The table below lists the minimum optical phonon frequency and lattice parameter a of 8 crystals of space group Fd-3m that contain oxygen, all calculated with PBE in the unnamed plane-wave code.

| crystal | min. optical phonon at Γ (cm⁻¹) | a (Å) |
|---|---|---|
| In3O4 | 77.0 | 9.3859 |
| LiReO4 | 69.9 | 8.8197 |
| CsTe2O6 | 51.1 | 10.5754 |
| La2Si2O7 | 42.8 | 10.0693 |
| NaTe2O6 | -85.0 | 10.4697 |
| CsSe2O6 | -126.2 | 9.9506 |
| LiTe2O6 | -180.3 | 10.4579 |
| CsS2O6 | -516.2 | 9.3768 |

CsTe2O6 has the largest lattice parameter a in the table, at 10.5754 Å, and LiReO4 has the smallest lattice parameter a, at 8.8197 Å. In this table, the lattice parameter a shows no clear dependence on the minimum optical phonon frequency.

Down the group, the lattice parameter a increases without interruption: CsS2O6 9.3768 Å, CsSe2O6 9.9506 Å, CsTe2O6 10.5754 Å. Splitting the table, we find a mean lattice parameter a of 10.5010 Å for the 3 crystals that contain tellurium and of 9.5205 Å for all others.

We list imaginary phonon frequencies as negative numbers in the table. Any negative entry therefore shows that the structure is unstable in this form.